## Ionisation energy, surface energy and electron affinity of films with (010) faces from calculation

Using CP2K 2026.2 with LDA, the ionisation energy, surface energy and electron affinity were calculated for 13 films with (010) faces, and the table below presents them side by side.

| crystal | crystal structure | film | ionisation energy (eV) | surface energy (J/m²) | electron affinity (eV) |
|---|---|---|---|---|---|
| SnSiO4(010) | Cmmm | 6.4 Å | 7.997 | 1.30 | 6.160 |
| MgZn2CdO4(010) | Amm2 | 7.9 Å | 5.844 | 2.70 | 5.814 |
| TiO2(010) | Pbca | 13.9 Å | 8.055 | 1.35 | 5.784 |
| Ga2In3As2P3(010) | Imm2 | 6.1 Å | 5.064 | 0.82 | 5.017 |
| AlIn3As4(010) | Cm | 6.3 Å | 5.114 | 0.73 | 4.796 |
| CdSiN2(010) | Pna2_1 | 6.7 Å | 5.994 | 2.10 | 4.462 |
| Ga2S3(010) | Cc | 9.5 Å | 6.077 | 0.64 | 4.292 |
| Ge2TeS(010) | Cm | 10.0 Å | 4.862 | 0.47 | 4.226 |
| Ge3TeSeS(010) | Cm | 7.9 Å | 4.973 | 0.42 | 4.204 |
| GeSnS2(010) | Cm | 5.9 Å | 4.534 | 0.51 | 4.042 |
| CdAs(010) | Pbca | 7.8 Å | 4.704 | 0.62 | 4.027 |
| SnPb4Se5(010) | R-3m | 4.3 Å | 4.863 | 0.34 | 3.658 |
| Sc2InN3(010) | Immm | 4.5 Å | 4.461 | 1.23 | 3.067 |

Of all the crystals in the table, SnSiO4(010) has the largest electron affinity, at 6.160 eV, whereas Sc2InN3(010) has the smallest electron affinity, at 3.067 eV. A general trend links the two properties, in that a larger electron affinity usually comes with a higher ionisation energy. Ga2In3As2P3(010) and Ga2S3(010) run against this tendency. Ga2In3As2P3(010) has the larger electron affinity (5.017 eV against 4.292 eV), while its ionisation energy of 5.064 eV is lower than the 6.077 eV of Ga2S3(010). The 3 crystals that contain oxygen have a mean electron affinity of 5.919 eV, compared with 4.179 eV for the remaining ones.